Calculated Fermi velocity and density of states near the Fermi level, crystals that contain magnesium

We calculate Fermi velocity and density of states near the Fermi level for 13 crystals that contain magnesium with r2SCAN, running VASP, and list the results below. The structures come from an earlier relaxation with PBEsol, a different method from the one used here. We take the mean atomic mass from the formula, not from the calculations.

| crystal | structure | mean atomic mass (u) | mean Fermi velocity (×10⁵ m/s) | DOS within 0.2 eV of the Fermi level (states/eV per atom) |
|---|---|---|---|---|
| MgPdO2 | R-3m | 41 | 1.56 | 1.286 |
| MgZnAg2 | Heusler | 76 | 14.15 | 0.245 |
| MgZnCu2 | Heusler | 54 | 12.74 | 0.252 |
| MgVPBr | Pmm2 | 47 | 3.37 | 0.390 |
| MgNiBi | half-Heusler | 97 | 7.05 | 0.468 |
| MgNi2Sn | Heusler | 65 | 6.78 | 0.474 |
| MgCdGe | I-4m2 | 70 | 8.40 | 0.437 |
| MgB2 | P6/mmm | 15 | 8.78 | 0.218 |
| MgGaAgPt | F-43m | 99 | 11.19 | 0.291 |
| LiMgPdSn | F-43m | 64 | 10.28 | 0.254 |
| MgCuO2 | R-3m | 30 | 1.26 | 0.818 |
| MgCuO2 | P-6m2 | 30 | 3.01 | 0.434 |
| MgZrGaRu | F-43m | 72 | 4.61 | 0.575 |

MgPdO2 has the highest density of states near the Fermi level in the table, at 1.286 states/eV per atom, and MgB2 the lowest, at 0.218 states/eV per atom. The table shows the density of states near the Fermi level mostly running against the Fermi velocity: higher Fermi velocity, lower density of states near the Fermi level. Compare MgNiBi with MgVPBr: the Fermi velocity of MgNiBi is higher (7.05 ×10⁵ m/s against 3.37 ×10⁵ m/s), and still its density of states near the Fermi level is higher, at 0.468 states/eV per atom against 0.390 states/eV per atom. One more counterexample comes from MgNi2Sn and MgCuO2 (P-6m2). For Fermi velocity, we get 6.78 ×10⁵ m/s for MgNi2Sn and 3.01 ×10⁵ m/s for MgCuO2 (P-6m2). For density of states near the Fermi level, we get 0.474 states/eV per atom for MgNi2Sn and 0.434 states/eV per atom for MgCuO2 (P-6m2). So MgNi2Sn has the higher Fermi velocity but the higher density of states near the Fermi level.